**Computed values of defect formation energy and maximum shift of a host atom for point defects in crystals that contain tin**

This table holds calculated defect formation energy and maximum shift of a host atom for 19 point defects in crystals that contain tin. I ran the calculations in UPET at the PET-OMAD-S level.

\begin{tabular}{lrrrr}
\hline
crystal & crystal structure & defect & defect formation energy (eV) & max. shift of a host atom (Å) \\
\hline
Si4GeSn5 & R3m & Ge interstitial, cell of 31 atoms & 1.4 & 2.9 \\
Si2Ge5Sn & P3m1 & Ge vacancy (site 2 of 5), cell of 31 atoms & 2.7 & 0.8 \\
Au5Sn & R32 & Au interstitial, cell of 25 atoms & 1.8 & 0.8 \\
SiSn & R3m & Sn vacancy (next to 1 Si and 3 Sn), cell of 31 atoms & 1.0 & 0.6 \\
Si2Ge2SnC & P3m1 & H interstitial, −2\% biaxial strain in the (0001) plane, cell of 55 atoms & 0.7 & 0.6 \\
Ca2SnPCl3 & P4/mmm & Cu interstitial, cell of 29 atoms & 2.8 & 0.4 \\
SnPbO3 & cubic perovskite & Sn vacancy, cell of 39 atoms & 9.4 & 0.4 \\
SiGe4SnN8 & Pm & H interstitial, cell of 29 atoms & -0.1 & 0.4 \\
Si4Ge2SnC3 & P3m1 & Si-on-C antisite (next to 3 Si and 1 Sn), cell of 30 atoms & -0.9 & 0.3 \\
Si3Ge4Sn & Amm2 & Si interstitial, cell of 33 atoms & 2.8 & 0.3 \\
SiGe3Sn2N8 & Cm & N vacancy (site 6 of 6), cell of 27 atoms & 1.1 & 0.2 \\
In3Au2Sn & R3m & Au vacancy (next to 7 In and 1 Sn), cell of 23 atoms & 1.1 & 0.2 \\
Si3Ge3Sn2C2 & R3m & Sn-on-Ge antisite (next to 3 Si), cell of 30 atoms & 0.8 & 0.2 \\
SiGe7Sn4 & P3m1 & Ge-on-Sn antisite (site 1 of 4), cell of 36 atoms & -0.1 & 0.2 \\
Si2Sn & C2/m & Sn-on-Si antisite (next to 3 Si and 1 Sn), cell of 36 atoms & 0.3 & 0.2 \\
TiSnPb2O6 & P4mm & Sn-on-Ti antisite, cell of 40 atoms & 4.9 & 0.1 \\
SnS2 & Fd-3m & S-on-Sn antisite, cell of 24 atoms & 3.3 & 0.1 \\
SnPb3Se4 & Pm-3m & Pb vacancy, cell of 31 atoms & 1.5 & 0.1 \\
PtSn & NiAs type & Pt vacancy, cell of 31 atoms & 0.2 & 0.1 \\
\hline
\end{tabular}

In this table the highest defect formation energy belongs to the Sn vacancy in SnPbO3, with 9.4 eV, and the lowest defect formation energy to the Si-on-C antisite in Si4Ge2SnC3, with -0.9 eV. The maximum shift of a host atom and the defect formation energy do not appear to be related in any clear way here. A mean defect formation energy of 5.3 eV is found for the 3 crystals that contain lead, against 1.2 eV for the remaining ones.